## Calculated change in volume per atom and distance to the site's neighbours of point defects in crystals that contain hafnium

This table holds 15 point defects in crystals that contain hafnium. The change in volume per atom and distance to the site's neighbours shown for each were calculated with PBEsol in Quantum ESPRESSO.

| crystal | crystal structure | defect | change in volume (%) | mean distance to neighbours (Å) |
|---|---|---|---|---|
| Zr3HfSi4S4 | I4mm | Cl-doped, cell of 24 atoms | 0.400 | 2.725 |
| HfIrRu2O8 | Immm | As-doped, cell of 24 atoms | 5.824 | 2.359 |
| Zr3HfO8 | I-42m | Y-doped, cell of 24 atoms | 2.172 | 2.243 |
| HfGeO4 | Cmmm | Ga-doped, −0.8% biaxial strain in the (010) plane, cell of 24 atoms | 0.260 | 1.994 |
| Hf2TiN3 | Immm | O-doped, cell of 30 atoms | 0.013 | 2.279 |
| HfTiBN | R3m | 14.3% C | 0.444 | 2.226 |
| Zr3Hf | P6_3/mmc | 8.33% Na | 0.274 | 3.171 |
| HfTi5N6 | P2/m | 20% Pb | 12.874 | 2.444 |
| HfN | rock salt | 25% Sn | 5.812 | 2.292 |
| HfCo2Si2 | I4/mmm | 25% Fe | 0.489 | 2.205 |
| HfZn2 | cubic Laves | 12.5% Ta | -1.085 | 2.994 |
| HfSiO4 | F-43m | B-doped, cell of 24 atoms | -3.681 | 1.461 |
| Hf5Nb3C8 | P4/mmm | 12.5% P | 5.621 | 2.401 |
| Hf2ZnCuSi4 | P-4m2 | Cd-doped, cell of 32 atoms | 1.450 | 2.619 |
| Hf2Ti3N5 | C2/m | O-doped, cell of 30 atoms | 0.262 | 2.261 |

The change in volume per atom and distance to the site's neighbours columns show no clear relation to each other. Of all entries, HfTi5N6 with 20% Pb has the largest change in volume per atom, at 12.874 %, and B-doped HfSiO4 the smallest, at -3.681 %.